## Calculated density and mean nearest-neighbour distance of crystals that contain nickel

The table lists the density and mean nearest-neighbour distance of 17 crystals that contain nickel, as calculated with r2SCAN in GPAW. The mean atomic mass given in the table is derived from the formula, not from the calculations.

```
crystal	density (g/cm³)	mean nearest-neighbour distance (Å)	mean atomic mass (u)
Fe3NiB2 (Cmcm)	7.569	2.1410	41.3
KNiF3 (cubic perovskite)	3.968	2.1744	31.0
CoNiRu2Si8 (P2/m)	5.437	2.3210	45.4
Ni3PtSi4 (R3)	8.294	2.3628	60.4
MnFeNi (P3m1)	9.075	2.3799	56.5
Ni3Si (Cu3Au type)	8.113	2.4537	51.0
NiRu2SiGe2 (P3m1)	9.201	2.4960	72.4
TiZnNi2 (Heusler)	7.791	2.5179	57.7
HfNiGe (half-Heusler)	10.435	2.5204	103.3
Al5NiCu (Cm)	4.256	2.5309	36.7
Al2Ni (Immm)	4.757	2.5355	37.6
Al3NiRh2 (P-3m1)	7.384	2.5363	57.6
Ta2Ni (I4/mcm)	14.994	2.5603	140.2
Nb8Ni2SiSn (P422)	8.277	2.5676	84.0
NiIr (P4/mmm)	16.740	2.5776	125.5
HfNi2Sn (Heusler)	11.393	2.6973	103.6
YNiBi (half-Heusler)	8.838	2.7917	118.9
```

Among the crystals listed, YNiBi has the largest mean nearest-neighbour distance, at 2.7917 Å, and Fe3NiB2 the smallest, at 2.1410 Å. Crystals with a larger mean nearest-neighbour distance tend to have a higher mean atomic mass as well. This tendency is not followed by Al2Ni and Ni3PtSi4. Although Al2Ni has the larger mean nearest-neighbour distance (2.5355 Å against 2.3628 Å), its mean atomic mass is lower (37.6 u against 60.4 u). A further exception is given by Al5NiCu and MnFeNi. The mean nearest-neighbour distance of Al5NiCu (2.5309 Å) is larger than that of MnFeNi (2.3799 Å), yet the mean atomic mass of Al5NiCu (36.7 u) is lower than that of MnFeNi (56.5 u). A close match in the mean nearest-neighbour distance is found between HfNiGe and Al2Ni (2.5204 Å and 2.5355 Å). Their mean atomic masses, 103.3 u and 37.6 u, are clearly apart.